# Computed effective electron mass and minimum direct gap, crystals that contain oxygen

Calculations with PBEsol+D3(BJ) in GPAW gave the effective electron mass and minimum direct gap of the 12 crystals that contain oxygen in this table. All crystal structures had first been relaxed with PBE.

```
crystal	structure	electron mass (mₑ)	minimum direct gap (eV)
SiSn2CO8	C2	0.62	2.43
Na2ZnO2	Ibam	0.29	1.35
LiLaSn2O6	Fm-3m	0.20	1.33
Cs6I4O	R-3c	0.35	1.85
Mg3Zn2CdO6	Cm	0.24	1.28
KBe2BCl2O3	R32	0.49	5.57
AlGa2InO6	Cm	0.24	2.12
AlGaIn2O6	P-6m2	0.22	1.84
SnC2O6	C222	0.59	1.96
MgZnCd2O4	Pm	0.12	0.42
KLi2AuO2	I4mm	1.15	3.15
BaO2	I4/mmm	0.56	2.11
```

- Crystals with a larger effective electron mass mostly have a larger minimum direct gap.
- An exception: Cs6I4O has a larger effective electron mass than AlGa2InO6 (0.35 mₑ against 0.24 mₑ), and still its minimum direct gap of 1.85 eV is smaller than that of AlGa2InO6, 2.12 eV.
- Likewise, SiSn2CO8 has a larger effective electron mass than KBe2BCl2O3, 0.62 mₑ compared with 0.49 mₑ, and still its minimum direct gap is smaller, 2.43 eV compared with 5.57 eV.
- The largest minimum direct gap belongs to KBe2BCl2O3, at 5.57 eV, and the smallest minimum direct gap to MgZnCd2O4, at 0.42 eV.